Yttrium vacancies, computed defect formation energy and maximum gap near the Fermi level

For 10 yttrium vacancies, defect formation energy and maximum gap near the Fermi level were computed. The method was PBEsol, and the program was GPAW 26.7.0. The table shows the results.

```
crystal    crystal structure                                                                             defect  defect formation energy (eV)  max. gap near the Fermi level (eV)
Y2TeO6                   R-3                                                        Y vacancy, cell of 35 atoms                        13.860                                2.51
Y2Se2S                 P-6m2  Y vacancy (6-fold site), −1% biaxial strain in the (0001) plane, cell of 34 atoms                         6.310                                0.84
YCu3Te3                  R-3                                                        Y vacancy, cell of 27 atoms                         3.509                                0.33
YAl3O6                    R3                                                        Y vacancy, cell of 39 atoms                        12.709                                4.74
Y2TaNbO8                  P2                                          Y vacancy (site 2 of 2), cell of 23 atoms                        13.699                                3.52
YNbO4                   P2/c                                                        Y vacancy, cell of 23 atoms                        14.791                                2.67
Y3Au3Sb4               I-43d                                                        Y vacancy, cell of 39 atoms                         4.422                                0.47
Y3Sc2InN6               P2/m                                          Y vacancy (site 1 of 2), cell of 23 atoms                         9.260                                0.84
YScInN3                 P3m1                                                        Y vacancy, cell of 23 atoms                         8.684                                1.49
LaYO3                   P3m1                                                        Y vacancy, cell of 29 atoms                        13.355                                4.03
```

The maximum gap near the Fermi level is largest for the Y vacancy in YAl3O6 (4.74 eV) and smallest for the Y vacancy in YCu3Te3 (0.33 eV). Sorted by maximum gap near the Fermi level, the crystals show a mostly rising defect formation energy. A crystal with a larger maximum gap near the Fermi level usually has a higher defect formation energy. The Y vacancy in YAl3O6 and the Y vacancy in Y2TeO6 break the trend. The maximum gap near the Fermi level is larger for the Y vacancy in YAl3O6 (4.74 eV) than for the Y vacancy in Y2TeO6 (2.51 eV). The defect formation energy is lower for the Y vacancy in YAl3O6 (12.709 eV) than for the Y vacancy in Y2TeO6 (13.860 eV). Of the crystals in the table, 5 contain oxygen. Mean maximum gap near the Fermi level of this group: 3.49 eV. Mean maximum gap near the Fermi level of the others: 0.79 eV. The defects carry no charge. Their energies assume atoms are exchanged with the pure elements.